## Defect formation energy, maximum shift of a host atom and outward shift of the neighbours of point defects in crystals that contain selenium: calculated values

Below, 9 point defects in crystals that contain selenium are listed together with their defect formation energy, maximum shift of a host atom and outward shift of the neighbours, which were obtained from PBEsol calculations in the unnamed plane-wave code.

```
crystal	crystal structure	defect	defect formation energy (eV)	max. shift of a host atom (Å)	mean outward shift of neighbours (Å)
Sn4TeSe2S5	Cm	Se-on-S antisite (site 3 of 4), cell of 24 atoms	0.20	0.021	0.01
W4SeS7	–	S vacancy (site 1 of 3), sheet, cell of 35 atoms	3.05	0.094	-0.03
Sn4Pb2Se3S3	Pm	Sn-on-Pb antisite (next to 4 S and 2 Se), cell of 24 atoms	0.16	0.103	-0.05
WMoSe4	–	W vacancy, sheet, cell of 35 atoms	5.87	0.084	-0.05
InBiSe3	–	In vacancy, sheet, cell of 34 atoms	4.22	0.313	-0.11
ZnCdSeS	Pmm2	Zn-on-Cd antisite, +0.75% biaxial strain in the (100) plane, cell of 32 atoms	-0.20	0.161	-0.15
Ge2SeS	–	Ge-on-S antisite, sheet, cell of 36 atoms	2.34	0.412	-0.15
Al4CdP4Se	R3m	P vacancy (site 3 of 4), cell of 39 atoms	3.99	0.369	-0.16
MgZnCd2Te3Se	P1	Cd vacancy (site 1 of 2), cell of 31 atoms	2.74	0.289	-0.21
```

The largest maximum shift of a host atom in the table is found for the Ge-on-S antisite in Ge2SeS (0.412 Å), the smallest for the Se-on-S antisite in Sn4TeSe2S5 (0.021 Å). Crystals with a larger maximum shift of a host atom tend to have a smaller outward shift of the neighbours. This tendency is not followed by the Ge-on-S antisite in Ge2SeS and the Cd vacancy in MgZnCd2Te3Se. Although the Ge-on-S antisite in Ge2SeS has the larger maximum shift of a host atom (0.412 Å, compared with 0.289 Å for the Cd vacancy in MgZnCd2Te3Se), its outward shift of the neighbours of -0.15 Å is larger than the -0.21 Å of the Cd vacancy in MgZnCd2Te3Se. All defects are neutral. Their energies are given for atoms exchanged with the pure elements.